### Mean nearest-neighbour distance and minimum direct gap of crystals of three elements

This table holds calculated mean nearest-neighbour distance and minimum direct gap for 16 crystals of three elements. The method was HISS+SOC, and the program was the unnamed code.

\begin{tabular}{lrr}
\hline
crystal & mean nearest-neighbour distance (Å) & minimum direct gap (eV) \\
\hline
GaInTe2 (I4/mcm) & 2.8224 & 0.299 \\
In5As4P (Imm2) & 2.5912 & 0.878 \\
PbSeS (P4/mbm) & 2.5025 & 1.011 \\
BaW2Se6 (C2/m) & 2.5296 & 1.249 \\
Ga5As4P (Imm2) & 2.4060 & 2.021 \\
Al5As4P (Imm2) & 2.4163 & 2.355 \\
MgBi2O6 (C2/m) & 1.9951 & 2.676 \\
CuBSe2 (I-42d) & 2.1522 & 2.710 \\
SrW2O6 (C2/m) & 1.9516 & 3.127 \\
GeSn3O8 (Cmmm) & 1.9491 & 4.422 \\
SiSn3O8 (Cmmm) & 1.8904 & 4.804 \\
HfSn3O8 (Cmmm) & 2.0468 & 5.130 \\
MgV2O6 (C2/m) & 1.7124 & 5.311 \\
MgAs2O6 (C2/m) & 1.6977 & 6.246 \\
MgTa2O6 (C2/m) & 1.8718 & 7.049 \\
MgP2O6 (C2/m) & 1.5657 & 8.766 \\
\hline
\end{tabular}

The largest minimum direct gap is that of MgP2O6, at 8.766 eV, and the smallest is that of GaInTe2, at 0.299 eV. A larger minimum direct gap tends to go with a smaller mean nearest-neighbour distance, with some exceptions. HfSn3O8 and SrW2O6 go against this tendency. The minimum direct gap of HfSn3O8 is 5.130 eV and that of SrW2O6 is 3.127 eV, but the mean nearest-neighbour distance of HfSn3O8, 2.0468 Å, is larger than that of SrW2O6, 1.9516 Å. The minimum direct gap falls at every step of Al5As4P 2.355 eV, Ga5As4P 2.021 eV, In5As4P 0.878 eV, where a single element is replaced by the next one down its group. The minimum direct gap averages 5.281 eV among the 9 crystals that contain oxygen and 1.503 eV among the rest.